Films with (10-10) faces and their mean nearest-neighbour distance and electron affinity

This covers 7 films with (10-10) faces. For each one the table gives mean nearest-neighbour distance and electron affinity, calculated with r2SCAN in the unnamed plane-wave code.

| crystal | crystal structure | film | mean nearest-neighbour distance (Å) | electron affinity (eV) |
|---|---|---|---|---|
| SiO2(10-10) | P3_121 | 5.7 Å | 1.5791 | 4.81 |
| AlCuO2(10-10) | P6_3/mmc | 12.3 Å | 1.8547 | 3.08 |
| LaYO3(10-10) | R32 | 3.5 Å | 2.1731 | 1.45 |
| Al2S3(10-10) | R-3c | 7.0 Å | 2.2459 | 3.24 |
| Mg2SnS3(10-10) | P-3m1 | 13.1 Å | 2.4957 | 2.94 |
| CdTe(10-10) | wurtzite | 16.2 Å | 2.8005 | 3.97 |
| CsIBr2(10-10) | R-3m | 7.4 Å | 2.9533 | 4.06 |

Of all these crystals, CsIBr2(10-10) has the largest mean nearest-neighbour distance and SiO2(10-10) the smallest. The values are 2.9533 Å and 1.5791 Å. I looked for a relation between electron affinity and mean nearest-neighbour distance. In this table there isn't a clear one.